For 9 crystals that contain tantalum, the table reports formation energies as obtained from calculations with AM05. These calculations were carried out in VASP 6.6.1. The mean atomic mass is included for reference. It is obtained from the formula rather than computed.

```
crystal,mean atomic mass (u),formation energy (eV/atom)
Ta3W5 (Pmmm),183,-0.082
TaRu (CsCl type),141,-0.238
Ta3VSe10 (Amm2),99,-0.289
TaNbPtRu5 (Pmm2),122,-0.296
TaP (P-62m),106,-0.353
HfTa3C2 (P6_3/mmc),124,-0.492
TaVC2 (P4/mmm),64,-0.520
Ta2AsP (Cm),117,-0.808
TaNb2WP4 (Amm2),84,-0.925
```

Crystals with a higher formation energy tend to have a higher mean atomic mass. Ta3VSe10 runs against this tendency when compared with HfTa3C2. Its formation energy is higher, with -0.289 eV/atom as opposed to -0.492 eV/atom. Its mean atomic mass, however, is lower, with 99 u as opposed to 124 u. Of the crystals listed, Ta3W5 has the highest formation energy, at -0.082 eV/atom. The lowest formation energy belongs to TaNb2WP4, at -0.925 eV/atom.